Computed net spin moment per atom and density of states near the Fermi level across crystals that contain palladium

The following table gathers 9 crystals that contain palladium, together with their net spin moment per atom and density of states near the Fermi level as calculated at the PBEsol level in Quantum ESPRESSO. The column with the mean atomic mass is derived from the formula and does not come from the calculations.

<table>
<tr><th>crystal</th><th>structure</th><th>mean atomic mass (u)</th><th>net moment per atom (μB)</th><th>DOS within 0.2 eV of the Fermi level (states/eV per atom)</th></tr>
<tr><td>Fe2Pd</td><td>I4/mmm</td><td>72.7</td><td>1.9</td><td>0.81</td></tr>
<tr><td>Fe3PdPt</td><td>P4mm</td><td>93.8</td><td>1.8</td><td>0.71</td></tr>
<tr><td>MnFe6PdPt2</td><td>P4mm</td><td>88.7</td><td>1.7</td><td>0.86</td></tr>
<tr><td>Fe3Ni2Pd</td><td>C2/m</td><td>65.2</td><td>1.6</td><td>0.82</td></tr>
<tr><td>MnNiPdPt</td><td>Pmmm</td><td>103.8</td><td>1.2</td><td>0.93</td></tr>
<tr><td>CoNi2Pd</td><td>P-6m2</td><td>70.7</td><td>0.9</td><td>1.20</td></tr>
<tr><td>FePd6Pt</td><td>P4/mmm</td><td>111.2</td><td>0.6</td><td>1.14</td></tr>
<tr><td>Ni2Pd</td><td>P-6m2</td><td>74.6</td><td>0.6</td><td>1.96</td></tr>
<tr><td>Ni3Pd2Pt3</td><td>Pmmm</td><td>121.8</td><td>0.4</td><td>1.63</td></tr>
</table>

If you plot the net spin moment per atom against the density of states near the Fermi level, most points follow a falling trend, so a higher density of states near the Fermi level usually means a smaller net spin moment per atom. Not every pair follows the trend. Compare Fe2Pd and Fe3PdPt: the density of states near the Fermi level is 0.81 states/eV per atom for Fe2Pd and 0.71 states/eV per atom for Fe3PdPt, while the net spin moment per atom is 1.9 μB and 1.8 μB, so here the net spin moment per atom is larger for the crystal whose density of states near the Fermi level is higher. A mean density of states near the Fermi level of 0.87 states/eV per atom is found for the 5 crystals that contain iron, against 1.43 states/eV per atom for all the others.